Volume per atom and transverse speed of sound of crystals of space group Cmmm

This page collects 9 crystals of space group Cmmm together with their volume per atom and transverse speed of sound, which we calculated with LDA using the unnamed code.

```
crystal  volume per atom (Å³)  transverse speed of sound (km/s)
ZrSi3O8                 8.822                              5.80
ZrGe3O8                10.000                              4.47
WMoO4                  10.651                              4.16
Al3Fe5                 10.787                              4.37
HfWO4                  11.585                              2.68
ZrNb3O8                11.722                              3.55
ZrHf3O8                12.243                              3.49
Al2CoCu                13.649                              3.81
WSiGe                  13.878                              3.98
```

The largest volume per atom in the table belongs to WSiGe (13.878 Å³), and the smallest to ZrSi3O8 (8.822 Å³). On the whole, the transverse speed of sound runs against the volume per atom: where the volume per atom is larger, the transverse speed of sound tends to be lower. One exception to this is WSiGe, which has a larger volume per atom than HfWO4 (13.878 Å³ against 11.585 Å³), yet its transverse speed of sound of 3.98 km/s is higher than the 2.68 km/s of HfWO4. The 6 crystals that contain oxygen have a mean volume per atom of 10.837 Å³, while the others average 12.771 Å³.